Minimum direct gap, density and lattice parameter a for a set of crystals of space group P-42m

This file holds minimum direct gap, density and lattice parameter a for 6 crystals of space group P-42m. The values come from PBE+D3(BJ) calculations run in VASP. Note on mean atomic mass: it is derived from the formula alone.

```
crystal   mean atomic mass (u)  minimum direct gap (eV)  density (g/cm³)   a (Å)
CdHg3I8                 144.12                      1.2            5.950  6.2314
CdHg3Br8                112.78                      1.5            5.641  5.9120
Au2WS4                  100.86                      0.9            6.975  5.7125
CdHg3Cl8                 83.15                      1.8            4.954  5.9780
Cu2WS4                   62.74                      1.7            4.976  5.3837
ZnGa2S4                  47.58                      2.1            3.882  5.1699
```

The minimum direct gap is largest for ZnGa2S4 and smallest for Au2WS4. The values are 2.1 eV and 0.9 eV. In this table, the order by density is the order by minimum direct gap turned around, without exception.